This log entry collects the formation energy, mean nearest-neighbour distance and density of states near the Fermi level of 8 crystals that contain tantalum, calculated at the HSE06 level in the unnamed plane-wave code. The mean atomic mass follows from the formula alone and is not an output of the runs.

```
crystal    structure  formation energy (eV/atom)  mean nearest-neighbour distance (Å)  mean atomic mass (u)  DOS within 0.2 eV of the Fermi level (states/eV per atom)
ZrTaNb2N4       P3m1                       -1.37                                 2.20                 64.25                                                       0.15
ZrTa3Si2        Fmm2                       -0.69                                 2.63                115.04                                                       0.45
TiTaSi4         F222                       -0.56                                 2.53                 56.86                                                       0.20
Ta3WSi2         Fmm2                       -0.52                                 2.57                130.48                                                       0.51
Ta6Si2Ge       P-62m                       -0.42                                 2.63                134.94                                                       0.69
TaMo3          Fm-3m                       -0.12                                 2.75                117.20                                                       0.39
Ta8Cr         I4/mmm                        0.13                                 2.77                166.62                                                       0.99
Ta3Co2Cu      P4/mmm                        0.22                                 2.65                120.71                                                       0.66
```

Of all entries, Ta3Co2Cu comes out with the highest formation energy (0.22 eV/atom) and ZrTaNb2N4 with the lowest formation energy (-1.37 eV/atom). There is a general tendency for a higher formation energy to come with a larger mean nearest-neighbour distance. Not every pair follows the tendency. The formation energy of Ta3WSi2 is higher than that of ZrTa3Si2 (-0.52 eV/atom versus -0.69 eV/atom), while its mean nearest-neighbour distance of 2.57 Å is smaller than the 2.63 Å of ZrTa3Si2.